# Substitution energy and change in volume per atom of point defects in crystals that contain platinum

Below you will find 8 point defects in crystals that contain platinum with their substitution energy and change in volume per atom, all of them computed with PBEsol in the unnamed code.

| crystal | crystal structure | defect | substitution energy (eV) | change in volume (%) |
|---|---|---|---|---|
| Ti3PtSi4 | Pm | W-doped, cell of 32 atoms | 1.6 | -0.3 |
| ThLaPt4Si4 | Cmmm | As-doped, cell of 30 atoms | 0.1 | 2.2 |
| Pt | fcc | Ir-doped, cell of 27 atoms | 0.3 | -0.3 |
| Al3Pt2 | P-3m1 | Pb-doped, cell of 45 atoms | 2.4 | 1.6 |
| BaPtSi3 | I4mm | Ag-doped, cell of 25 atoms | 2.0 | 1.2 |
| Rb2PtCl6 | Fm-3m | K-doped, cell of 36 atoms | 0.1 | -0.6 |
| CoPtO2 | R-3m | Cl-doped, cell of 28 atoms | 3.5 | 3.8 |
| Pt3Rh | P4/mmm | Cu-doped, +2.4% biaxial strain in the (001) plane, cell of 32 atoms | -0.1 | -0.5 |

The change in volume per atom ranges from -0.6 % for K-doped Rb2PtCl6 to 3.8 % for Cl-doped CoPtO2. On the whole, the substitution energy tends to be higher where the change in volume per atom is larger. Compare As-doped ThLaPt4Si4 and W-doped Ti3PtSi4: the change in volume per atom is larger for As-doped ThLaPt4Si4 (2.2 %, against -0.3 %), but the substitution energy is lower (0.1 eV, against 1.6 eV). The defect energies assume neutral defects, with atoms exchanged with the pure elements.